PET-MAD-S 1.6 calculations with UPET were performed for 6 crystals that contain indium, and the resulting Poisson's ratio and volume per atom are given in the table. The values of the mean atomic mass are derived from the composition alone and are not results of the calculations.

| crystal | Poisson's ratio | volume per atom (Å³) | mean atomic mass (u) |
|---|---|---|---|
| BeInN (P2_1/c) | 0.237 | 13.691 | 46 |
| Ga3In2As2N3 (C2) | 0.280 | 16.974 | 63 |
| Al3InSb2As2 (Pmm2) | 0.276 | 27.369 | 74 |
| GaIn3Sb2P2 (Fmm2) | 0.285 | 28.522 | 90 |
| LiIn2Ir (Heusler) | 0.326 | 16.973 | 107 |
| InCuAuSn (P3m1) | 0.394 | 20.474 | 124 |

The highest Poisson's ratio is found for InCuAuSn (0.394), the lowest for BeInN (0.237). In most cases, the Poisson's ratio is higher where the mean atomic mass is higher. This tendency is not followed by Al3InSb2As2 and Ga3In2As2N3. Although the mean atomic mass of Al3InSb2As2 is higher (74 u against 63 u), its Poisson's ratio of 0.276 is lower than the 0.280 of Ga3In2As2N3.